# Crystals of space group Pmm2, calculated mean nearest-neighbour distance and effective hole mass

For 11 crystals of space group Pmm2, the table lists mean nearest-neighbour distance and effective hole mass as calculated at the r2SCAN level in VASP.

\begin{tabular}{lrr}
\hline
crystal & mean nearest-neighbour distance (Å) & hole mass (mₑ) \\
\hline
AlGaIn2Sb2As2 & 2.5868 & 0.1 \\
Ta2O5 & 1.9366 & 1.8 \\
Al4SbAsP2 & 2.4362 & 0.4 \\
TaNbSe5 & 2.3849 & 0.9 \\
Al2In2Sb3As & 2.6583 & 0.1 \\
Sc6AlInN8 & 2.2041 & 0.5 \\
Cd4Te3Se & 2.7534 & 0.2 \\
AlGaIn2Sb4 & 2.7186 & 0.1 \\
TiSnPb2O6 & 2.0627 & 0.6 \\
Mg8Te7Se & 2.7411 & 0.5 \\
Zr3TiO8 & 2.0010 & 1.6 \\
\hline
\end{tabular}

Of all entries, Cd4Te3Se shows the largest mean nearest-neighbour distance (2.7534 Å) and Ta2O5 the smallest (1.9366 Å). Crystals with a larger mean nearest-neighbour distance mostly have a smaller effective hole mass. Mg8Te7Se and AlGaIn2Sb2As2 go against this: Mg8Te7Se has the larger mean nearest-neighbour distance of the two (2.7411 Å against 2.5868 Å), yet its effective hole mass is larger (0.5 mₑ against 0.1 mₑ).